For 20 crystals that contain tellurium, we collect here the band gap, mean nearest-neighbour distance and density as calculated with PBEsol using the unnamed code.

| crystal | band gap (eV) | mean nearest-neighbour distance (Å) | density (g/cm³) |
|---|---|---|---|
| GaCdSbTe (R3m) | 0.0 | 2.69 | 5.735 |
| TaNbTe5Se3 (P1) | 0.0 | 2.74 | 7.299 |
| MoTe3O12 (Pmm2) | 0.0 | 1.87 | 5.076 |
| PtTeS (Cm) | 0.0 | 2.49 | 9.091 |
| Mg4TeS3 (Pm) | 2.0 | 2.49 | 2.685 |
| Ba3In2Te3O3 (Imm2) | 0.0 | 2.51 | 5.721 |
| ZnBeTe2 (Pmc2_1) | 1.6 | 2.48 | 5.513 |
| Zn4Cd8Te4SeS7 (P1) | 0.7 | 2.48 | 5.285 |
| GeTe (NiAs type) | 0.0 | 2.97 | 6.337 |
| CuPTe2 (R-3m) | 0.0 | 2.74 | 6.952 |
| TeSe (I4/mmm) | 0.0 | 2.94 | 6.535 |
| Mn2TeSe (P-6m2) | 0.0 | 2.66 | 6.701 |
| Ca2MgTeO6 (Fm-3m) | 2.9 | 2.08 | 4.610 |
| Pb3Te2S (Cmmm) | 0.0 | 3.06 | 8.095 |
| Pb2TeS (P4/mmm) | 0.0 | 3.10 | 7.978 |
| LiInTe2 (P4/mmm) | 0.0 | 2.94 | 5.964 |
| In4Cu4Te3SeS4 (P1) | 0.0 | 2.39 | 5.593 |
| GePbTeS (Pmm2) | 0.0 | 2.81 | 6.863 |
| MgAg2GeTe4 (I-42m) | 0.0 | 2.68 | 5.489 |
| MgZn3Te4 (P6_3mc) | 1.4 | 2.65 | 5.186 |

The mean nearest-neighbour distance spans from 1.87 Å for MoTe3O12 up to 3.10 Å for Pb2TeS. Looking down the table, the crystals with a higher density mostly show a larger mean nearest-neighbour distance as well. PtTeS does not fit this tendency: its density is higher than that of LiInTe2 (9.091 g/cm³ against 5.964 g/cm³), yet its mean nearest-neighbour distance is smaller (2.49 Å against 2.94 Å).